Here are 15 point defects in crystals that contain aluminium. For each one we give the density of states near the Fermi level, distance to the site's neighbours and change in volume per atom, calculated with PBE in GPAW.

| crystal | crystal structure | defect | DOS within 0.4 eV of the Fermi level (states/eV per atom) | mean distance to neighbours (Å) | change in volume (%) |
|---|---|---|---|---|---|
| Ti3Cr3Al2C4 | P3m1 | 16.7% Nb | 0.63 | 2.226 | 0.97 |
| BaAlGe | P-6m2 | Zn-doped, +2.25% biaxial strain in the (0001) plane, cell of 24 atoms | 0.53 | 2.564 | -0.41 |
| LaAl2Ru2B | P4/mmm | Cu-doped, cell of 24 atoms | 0.48 | 2.097 | -0.12 |
| AlFeCo2 | P4/mmm | 25% Ge | 0.47 | 2.488 | 0.35 |
| TiAlGa | I-4m2 | Ni-doped, cell of 24 atoms | 0.46 | 2.763 | -1.64 |
| Al7Cd | P2/m | 3.57% Zn | 0.41 | 2.878 | -0.22 |
| Al3Ga | C2/m | Zn-doped, cell of 36 atoms | 0.38 | 2.863 | -0.45 |
| HfAl2 | cubic Laves | 3.12% Au | 0.38 | 2.622 | 0.06 |
| ZnAl4Pd | I222 | In-doped, −1.2% biaxial strain in the (100) plane, cell of 24 atoms | 0.34 | 2.750 | 1.64 |
| Al3Cu2 | P-3m1 | 16.7% Sn | 0.33 | 2.949 | 7.52 |
| Al2CuAg | Pmm2 | 25% In | 0.33 | 2.951 | 4.64 |
| Li9Al4 | C2/m | Zn-doped, cell of 26 atoms | 0.29 | 2.941 | -0.59 |
| BaAl4 | Immm | 20% Rb, −3% biaxial strain in the (100) plane | 0.29 | 3.524 | -0.17 |
| Al10WMo | P312 | Zn-doped, cell of 36 atoms | 0.20 | 2.786 | -0.14 |
| Ta2NbAl9 | Fmmm | W-doped, cell of 36 atoms | 0.20 | 2.822 | -0.66 |

Compare the density of states near the Fermi level with the distance to the site's neighbours. On the whole, a higher density of states near the Fermi level comes with a smaller distance to the site's neighbours. The tendency does not always hold. For Al3Cu2 with 16.7% Sn the density of states near the Fermi level is 0.33 states/eV per atom, for Zn-doped Al10WMo it is 0.20 states/eV per atom. The distance to the site's neighbours of Al3Cu2 with 16.7% Sn is 2.949 Å, which is larger than the 2.786 Å of Zn-doped Al10WMo.